Below are 14 crystals that contain calcium with their minimum optical phonon frequency and linear thermal expansion coefficient at 300 K. All values were calculated with PET-OMAD-S in UPET 0.3.1.

\begin{tabular}{lrrr}
\hline
crystal & structure & min. optical phonon at Γ (cm⁻¹) & linear thermal expansion at 300 K (×10⁻⁶/K) \\
\hline
Sr2CaBi2 & P-3m1 & 53.1 & 14.2 \\
CaSi & Cmcm & 162.9 & 13.5 \\
CaCdO2 & P4/mmm & 126.9 & 12.1 \\
CaGe & Cmcm & 88.8 & 17.7 \\
CaF2 & Pnma & 83.5 & 20.4 \\
CaNi2Ge2 & I4/mmm & 74.6 & 19.4 \\
CaCl2 & Pbcn & 44.0 & 8.9 \\
CaAuAs & half-Heusler & 95.0 & 24.5 \\
CsCaH3 & cubic perovskite & 112.4 & 18.1 \\
Ca3SbN & Pm-3m & 116.1 & 12.7 \\
CaAuBi & half-Heusler & 93.6 & 17.1 \\
CsCaF3 & cubic perovskite & 83.7 & 18.6 \\
Ca3TlN & Pm-3m & 99.2 & 11.7 \\
CaScGeH & P-6m2 & 94.1 & 2.5 \\
\hline
\end{tabular}

Comparing minimum optical phonon frequency with linear thermal expansion coefficient at 300 K across these crystals, I find no recognisable pattern. The linear thermal expansion coefficient at 300 K ranges from 2.5 ×10⁻⁶/K for CaScGeH up to 24.5 ×10⁻⁶/K for CaAuAs.